Computed density of states near the Fermi level and net spin moment per atom for crystals that contain iron

Calculations with LDA (VWN), run in FLEUR, supply the density of states near the Fermi level and net spin moment per atom of the 8 crystals that contain iron in the table. All calculations start from structures that r2SCAN had already relaxed. We derive the mean atomic mass from the formula rather than from the calculations.

| crystal | structure | mean atomic mass (u) | DOS within 0.2 eV of the Fermi level (states/eV per atom) | net moment per atom (μB) |
|---|---|---|---|---|
| AlFeCo2 | Heusler | 50.2 | 0.3 | 1.2 |
| Sr2TaFeO6 | P4/mmm | 50.8 | 0.3 | 0.4 |
| Ba2NbFeO6 | P4/mmm | 51.9 | 0.3 | 0.4 |
| Mn5FeGe2 | Amm2 | 59.5 | 1.3 | 1.7 |
| NbFePb2O6 | P4/mmm | 65.9 | 0.3 | 0.4 |
| Mn5FeSn2 | Amm2 | 71.0 | 1.1 | 2.2 |
| TaFePb2O6 | P4/mmm | 74.7 | 0.3 | 0.4 |
| FeNiPt2 | P4/mmm | 126.2 | 1.0 | 1.1 |

On the whole, the density of states near the Fermi level grows with the net spin moment per atom: where the net spin moment per atom is larger, the density of states near the Fermi level is mostly higher too. Compare AlFeCo2 with FeNiPt2: the net spin moment per atom of AlFeCo2, 1.2 μB, exceeds that of FeNiPt2, 1.1 μB, yet the density of states near the Fermi level of AlFeCo2, 0.3 states/eV per atom, is lower than the 1.0 states/eV per atom of FeNiPt2. A mean net spin moment per atom of 0.4 μB characterizes the 4 crystals that contain oxygen, while the remaining crystals average 1.6 μB.